Below are the outward shift of the neighbours, maximum atomic spin moment and maximum gap near the Fermi level of 8 aluminium vacancies. All values were calculated with r2SCAN using VASP 6.6.1.

| crystal | crystal structure | defect | mean outward shift of neighbours (Å) | max. spin moment of an atom (μB) | max. gap near the Fermi level (eV) |
|---|---|---|---|---|---|
| Al2O3 | R3m | Al vacancy (5-fold site), cell of 34 atoms | 0.06 | 0.52 | 4.2 |
| Al4InN5 | R-3m | Al vacancy (site 2 of 2), cell of 39 atoms | 0.09 | 0.29 | 3.0 |
| LaAlO3 | I4/mcm | Al vacancy, cell of 39 atoms | 0.12 | 0.22 | 4.0 |
| LuAl3O6 | R3 | Al vacancy (site 2 of 3), cell of 39 atoms | 0.20 | 0.38 | 5.4 |
| Al2Ga3N5 | R3m | Al vacancy (site 2 of 2), cell of 39 atoms | 0.24 | 0.54 | 0.8 |
| Mg3Al2O6 | R3m | Al vacancy (6-fold site), cell of 43 atoms | 0.28 | 0.45 | 3.6 |
| AlGaInN3 | P3m1 | Al vacancy, cell of 23 atoms | 0.29 | 0.59 | 0.3 |
| ScAlN2 | R3m | Al vacancy, cell of 27 atoms | 0.40 | 0.55 | 1.8 |

As a rough rule here, the larger the maximum atomic spin moment, the larger the outward shift of the neighbours. Compare the Al vacancy in Al2O3 with the Al vacancy in LaAlO3. The maximum atomic spin moment is larger for the Al vacancy in Al2O3 (0.52 μB against 0.22 μB), but the outward shift of the neighbours of the Al vacancy in Al2O3 is smaller (0.06 Å against 0.12 Å). The outward shift of the neighbours ranges from 0.06 Å for the Al vacancy in Al2O3 up to 0.40 Å for the Al vacancy in ScAlN2.